Using ABINIT at the PBE level, the maximum gap near the Fermi level and substitution energy were obtained for 12 point defects in crystals that contain nitrogen. They are listed below.

| crystal | crystal structure | defect | max. gap near the Fermi level (eV) | substitution energy (eV) |
|---|---|---|---|---|
| AlGa2N3 | P3m1 | Hg-doped, cell of 24 atoms | 1.05 | 4.88 |
| Zr3Si3N8 | R3 | Ge-doped, cell of 28 atoms | 1.86 | 1.79 |
| BN | wurtzite | Zn-doped, cell of 48 atoms | 5.06 | 6.90 |
| LiSi2N3 | Cmc2_1 | In-doped, cell of 36 atoms | 4.22 | 5.87 |
| Al2GaInN4 | R3m | Sn-doped, cell of 32 atoms | 1.00 | 0.77 |
| YScAlN3 | P3m1 | O-doped, cell of 24 atoms | 0.42 | -2.81 |
| Si3Ge3N8 | P-6 | C-doped, cell of 28 atoms | 1.20 | 3.29 |
| Ga6AsN5 | P31m | Si-doped, cell of 36 atoms | 0.80 | 0.11 |
| YAl4GaN6 | Cm | Si-doped, cell of 24 atoms | 2.36 | 2.60 |
| Al2PN | P3m1 | Ge-doped, cell of 36 atoms | 0.28 | 2.17 |
| Sc2AlInN4 | C2/m | Sr-doped, cell of 32 atoms | 1.73 | 4.74 |
| AlBN2 | P3m1 | Ge-doped, cell of 36 atoms | 3.28 | 5.07 |

The maximum gap near the Fermi level and the substitution energy tend to rise together. Ge-doped Zr3Si3N8 and Hg-doped AlGa2N3 go against this: Ge-doped Zr3Si3N8 has the larger maximum gap near the Fermi level (1.86 eV against 1.05 eV), yet its substitution energy is lower (1.79 eV against 4.88 eV). The substitution energy ranges from -2.81 eV for O-doped YScAlN3 to 6.90 eV for Zn-doped BN.

Defect energies here are for neutral defects, with atoms exchanged with the pure elements.